Point defects in crystals that contain titanium: outward shift of the neighbours and maximum shift of a host atom

In this exercise we look at 14 point defects in crystals that contain titanium. Their outward shift of the neighbours and maximum shift of a host atom were calculated with PET-OMAD-S, using UPET, and are listed in the table.

```
crystal    crystal structure                                                       defect  mean outward shift of neighbours (Å)  max. shift of a host atom (Å)
TiMo8                 I4/mmm  Ti-on-Mo antisite (next to 6 Mo and 2 Ti), cell of 27 atoms                                  0.02                          0.034
Hf2Ti3CN4               R-3m            Hf-on-Ti antisite (site 1 of 2), cell of 40 atoms                                  0.04                          0.051
TiW2B6                  R-3m                           W-on-Ti antisite, cell of 36 atoms                                  0.02                          0.054
Ti2InC              P6_3/mmc                                  C vacancy, cell of 31 atoms                                  0.06                          0.061
Ti4Al7Pt                Pmmm                   Al vacancy (site 3 of 5), cell of 23 atoms                                 −0.02                          0.062
HfTi2NbN4               C2/m                          Hf-on-Ti antisite, cell of 32 atoms                                  0.03                          0.092
TiNbC2                  R-3m                                  C vacancy, cell of 27 atoms                                  0.09                          0.102
TiNbRu2               P4/mmm                          Ru-on-Ti antisite, cell of 32 atoms                                  0.10                          0.106
TiSiGe                  Fdd2                                 Ge vacancy, cell of 35 atoms                                 −0.03                          0.123
TiTaNbAl9               Fmm2   Al vacancy (next to 8 Al, 2 Ta and 2 Ti), cell of 35 atoms                                 −0.04                          0.130
TiWBSe                 P-6m2                                  W vacancy, cell of 31 atoms                                 −0.08                          0.141
Ti2SiGe               P2_1/m                   Ti vacancy (site 4 of 4), cell of 31 atoms                                 −0.08                          0.152
Zr2HfTiO8              I-42m                          Ti-on-Zr antisite, cell of 24 atoms                                 −0.18                          0.233
TiPt3Si4                  Pm                   Si vacancy (site 3 of 4), cell of 31 atoms                                 −0.06                          0.300
```

In most cases, a crystal with a larger outward shift of the neighbours has a smaller maximum shift of a host atom. Against this tendency, the Ru-on-Ti antisite in TiNbRu2 has a larger outward shift of the neighbours than the Ti-on-Mo antisite in TiMo8 (0.10 Å against 0.02 Å) and still a larger maximum shift of a host atom (0.106 Å against 0.034 Å). Averaged over the 3 crystals that contain silicon, the maximum shift of a host atom is 0.192 Å, compared with 0.097 Å for the rest.